# Crystals of space group P-43m: shear modulus, longitudinal speed of sound and linear thermal expansion coefficient at 300 K

Here, 9 crystals of space group P-43m are listed with their shear modulus, longitudinal speed of sound and linear thermal expansion coefficient at 300 K. Each value was computed with PET-OMAD-S in UPET.

| crystal | shear modulus (GPa) | longitudinal speed of sound (km/s) | linear thermal expansion at 300 K (×10⁻⁶/K) |
|---|---|---|---|
| Y3ScPt4Sb4 | 51.4 | 4.237 | 9.27 |
| Zn4Se3O | 31.1 | 4.637 | 6.93 |
| Mg4NiAg3Sb4 | 24.9 | 4.010 | 17.52 |
| Zn3BeTe4 | 27.2 | 3.958 | 6.63 |
| GaAl3As4 | 36.6 | 5.311 | 4.49 |
| Cu3AgI4 | 11.1 | 3.132 | 11.03 |
| Ga4Sb3P | 30.0 | 4.196 | 6.74 |
| GaIn3As4 | 26.9 | 4.072 | 5.09 |
| Al4Sb3As | 30.6 | 4.790 | 4.11 |

The highest shear modulus in the table belongs to Y3ScPt4Sb4 (51.4 GPa). The lowest shear modulus belongs to Cu3AgI4 (11.1 GPa). The shear modulus and the longitudinal speed of sound seem to rise together. There may be exceptions to this. The trend does not hold for Y3ScPt4Sb4 and Al4Sb3As. Y3ScPt4Sb4 has a shear modulus of 51.4 GPa, while Al4Sb3As has 30.6 GPa. However, Y3ScPt4Sb4 has a longitudinal speed of sound of 4.237 km/s, which is lower than the 4.790 km/s of Al4Sb3As.